The table holds calculated mean nearest-neighbour distance, band gap and density for 7 crystals of space group Cm that contain sulfur. All runs used PBE+D3(BJ) in the unnamed plane-wave code.

| crystal | mean nearest-neighbour distance (Å) | band gap (eV) | density (g/cm³) |
|---|---|---|---|
| W2Mo2SeS7 | 2.413 | 0.79 | 6.8 |
| Ga6TeSe2S3 | 2.431 | 0.97 | 4.6 |
| Al6TeSe2S3 | 2.404 | 1.24 | 3.1 |
| In6TeSe2S3 | 2.617 | 0.40 | 5.1 |
| Ga2SeS | 2.393 | 1.16 | 4.5 |
| P4Se5S | 2.356 | 0.00 | 4.4 |
| Nb2W3Se5S5 | 2.463 | 0.00 | 7.5 |

For mean nearest-neighbour distance, the range runs from 2.356 Å for P4Se5S up to 2.617 Å for In6TeSe2S3. I see a tendency for a larger mean nearest-neighbour distance to go with a higher density. It is not without exceptions.

Compare Ga6TeSe2S3 with W2Mo2SeS7: Ga6TeSe2S3 has the larger mean nearest-neighbour distance (2.431 Å versus 2.413 Å), but a density (4.6 g/cm³) that is lower than that of W2Mo2SeS7 (6.8 g/cm³). W2Mo2SeS7 and Al6TeSe2S3 have nearly the same mean nearest-neighbour distance (2.413 Å and 2.404 Å), but clearly different densities: 6.8 g/cm³ and 3.1 g/cm³.